13 crystals that contain silicon. Columns: Poisson's ratio, longitudinal speed of sound and product of resistivity and mean free path. Values calculated with PBEsol, run in the unnamed plane-wave code.

```
crystal    structure  Poisson's ratio  longitudinal speed of sound (km/s)  resistivity × mean free path (×10⁻¹⁶ Ω m²)
TiWSiC          Pmm2           0.3384                                 6.0                                      10.799
Mo2SiC          Pmm2           0.3313                                 7.0                                      12.046
NbWSiC          P3m1           0.3290                                 6.2                                      11.892
WMoSiC          Pmm2           0.3107                                 6.3                                      12.721
TiNbSiGe        Cmm2           0.3062                                 6.1                                      13.127
AlRu2Si       P4/mmm           0.2780                                 7.1                                       9.168
Nb2Si2CN        P4mm           0.2632                                 8.0                                      10.109
ZrMoSi          Fmmm           0.2507                                 6.6                                      14.069
TiWSi2Ge2       F222           0.2443                                 6.1                                      17.665
ZrTa3Si2        Fmm2           0.2401                                 5.6                                      13.611
ZrSi2           Cmcm           0.1972                                 7.4                                      24.928
TiNbSi4         F222           0.1932                                 8.3                                      19.633
TaWSi2Ge2       P4mm           0.1799                                 6.1                                      21.525
```

- In most rows a larger product of resistivity and mean free path goes with a lower Poisson's ratio.
- Counterexample: product of resistivity and mean free path of Mo2SiC is larger than that of AlRu2Si (12.046 ×10⁻¹⁶ Ω m², 9.168 ×10⁻¹⁶ Ω m²), yet the Poisson's ratio of Mo2SiC is higher (0.3313, 0.2780).
- WMoSiC and Nb2Si2CN also go against the trend: WMoSiC has the larger product of resistivity and mean free path (12.721 ×10⁻¹⁶ Ω m² vs. 10.109 ×10⁻¹⁶ Ω m²), but its Poisson's ratio is higher (0.3107 vs. 0.2632).
- ZrSi2 has the largest product of resistivity and mean free path in the table, 24.928 ×10⁻¹⁶ Ω m². AlRu2Si has the smallest, 9.168 ×10⁻¹⁶ Ω m².
- Mean product of resistivity and mean free path: 11.513 ×10⁻¹⁶ Ω m² for the 5 crystals that contain carbon, 16.716 ×10⁻¹⁶ Ω m² for the others.

Calculations like these say nothing about whether each crystal can actually be made. Some of them exist only on paper.